Calculations with r2SCAN in the unnamed code provide the minimum direct gap, ionisation energy, surface energy and mean nearest-neighbour distance of the 11 films that contain silicon compiled below.

<table>
<tr><th>crystal</th><th>crystal structure</th><th>film</th><th>minimum direct gap (eV)</th><th>ionisation energy (eV)</th><th>surface energy (J/m²)</th><th>mean nearest-neighbour distance (Å)</th></tr>
<tr><td>SiO2(100)</td><td>rutile</td><td>12.7 Å</td><td>5.62</td><td>8.971</td><td>1.3</td><td>1.74</td></tr>
<tr><td>SiGeO4(100)</td><td>Cmmm</td><td>12.3 Å</td><td>3.72</td><td>8.420</td><td>1.3</td><td>1.76</td></tr>
<tr><td>ThHfSi2O8(100)</td><td>I-4m2</td><td>6.9 Å</td><td>4.75</td><td>7.319</td><td>0.9</td><td>1.73</td></tr>
<tr><td>ZnSiO3(11-20)</td><td>R-3</td><td>7.1 Å</td><td>3.55</td><td>7.297</td><td>1.3</td><td>1.75</td></tr>
<tr><td>MgSiO3(001)</td><td>C2/m</td><td>5.6 Å</td><td>3.60</td><td>6.661</td><td>1.4</td><td>1.68</td></tr>
<tr><td>CdAg2SiS4(100)</td><td>I-42m</td><td>11.0 Å</td><td>1.61</td><td>6.330</td><td>0.7</td><td>2.25</td></tr>
<tr><td>CdSiN2(010)</td><td>Pna2_1</td><td>10.0 Å</td><td>2.10</td><td>5.738</td><td>1.9</td><td>1.84</td></tr>
<tr><td>Ag2SiSe3(100)</td><td>Cmc2_1</td><td>12.0 Å</td><td>1.65</td><td>5.666</td><td>0.1</td><td>2.37</td></tr>
<tr><td>Si3As3N(0001)</td><td>P6_3/m</td><td>7.7 Å</td><td>0.88</td><td>4.979</td><td>0.5</td><td>2.03</td></tr>
<tr><td>Cd2SiSnP4(100)</td><td>I-4</td><td>5.8 Å</td><td>1.29</td><td>4.954</td><td>0.8</td><td>2.36</td></tr>
<tr><td>Si2GeC(11-20)</td><td>P3m1</td><td>6.8 Å</td><td>0.65</td><td>4.624</td><td>0.4</td><td>1.98</td></tr>
</table>

CdSiN2(010) has the highest surface energy in the table (1.9 J/m²), and Ag2SiSe3(100) the lowest surface energy (0.1 J/m²). In most cases, the mean nearest-neighbour distance is smaller where the surface energy is higher. The tendency does not hold for CdSiN2(010) relative to ThHfSi2O8(100): with 1.9 J/m² against 0.9 J/m², CdSiN2(010) has the higher surface energy, but its mean nearest-neighbour distance of 1.84 Å is larger than that of ThHfSi2O8(100), 1.73 Å. The 5 crystals that contain oxygen have a mean surface energy of 1.2 J/m², the others one of 0.7 J/m².